Table of shear modulus and bulk modulus for crystals that contain zirconium

Below are calculated values of the shear modulus and bulk modulus for 12 crystals that contain zirconium. The method is PET-OMat-S, and the program is UPET. The mean atomic mass follows directly from the formula. No calculation is needed for it.

| crystal | mean atomic mass (u) | shear modulus (GPa) | bulk modulus (GPa) |
|---|---|---|---|
| Zr8C3N5 (C2/m) | 52.24 | 149 | 231.61 |
| Zr3HfNb2C3N3 (Pm) | 59.67 | 149 | 248.39 |
| ZrHfNbCN2 (Pmmn) | 67.11 | 148 | 249.20 |
| Zr2Ru3MoSi3 (Amm2) | 73.98 | 91 | 199.79 |
| ZrTiAl6 (P4/nmm) | 37.62 | 74 | 101.98 |
| Zr4Ta2NiGe2 (Amm2) | 103.42 | 68 | 140.09 |
| ZrHfNbNiSi4 (Pm) | 66.71 | 63 | 147.52 |
| ZrFePd (Imma) | 84.50 | 52 | 135.57 |
| ZrTi2VSi4 (Pmmm) | 43.78 | 48 | 129.27 |
| ZrSiO4 (C2) | 30.55 | 28 | 58.13 |
| ZrNi (CsCl type) | 74.96 | 18 | 133.10 |
| ZrWSn2Se8 (C2/m) | 95.35 | 17 | 28.59 |

As a tendency, the shear modulus is higher in crystals whose bulk modulus is higher. This does not hold for every pair. Compare ZrFePd with ZrTiAl6. The bulk modulus is higher for ZrFePd (135.57 GPa) than for ZrTiAl6 (101.98 GPa). Still, the shear modulus of ZrFePd is lower, at 52 GPa against 74 GPa. The shear modulus averages 149 GPa over the 3 crystals that contain carbon. Over the rest it averages 51 GPa.